# Calculated degrees of spin polarisation near the Fermi level of crystals of two elements

For 10 crystals of two elements, the degrees of spin polarisation near the Fermi level were calculated with PBE using FLEUR, and the results are collected in the table below. The crystal structures were relaxed beforehand with PBEsol. The mean atomic mass in the table is not a calculated result but follows directly from the chemical formula.

| crystal | degree of spin polarisation (%) | mean atomic mass (u) |
|---|---|---|
| VO2 (P4_2/mnm) | 96.8 | 28 |
| CoSi (Pmmn) | 20.3 | 44 |
| VFe2 (CdI2 type) | 12.5 | 54 |
| FeNi (P4/mmm) | 28.9 | 57 |
| TiAs (P6_3/mmc) | 5.8 | 61 |
| NbCo2 (CdI2 type) | 51.7 | 70 |
| Co2Ru (CdI2 type) | 23.7 | 73 |
| GdCu5 (P6/mmm) | 8.5 | 79 |
| MnTe (rock salt) | 34.9 | 91 |
| TaCo2 (cubic Laves) | 22.1 | 100 |

In terms of degree of spin polarisation near the Fermi level, the extremes are VO2 (96.8 %) and TiAs (5.8 %). Sorting by mean atomic mass does not bring the degree of spin polarisation near the Fermi level into any recognisable order.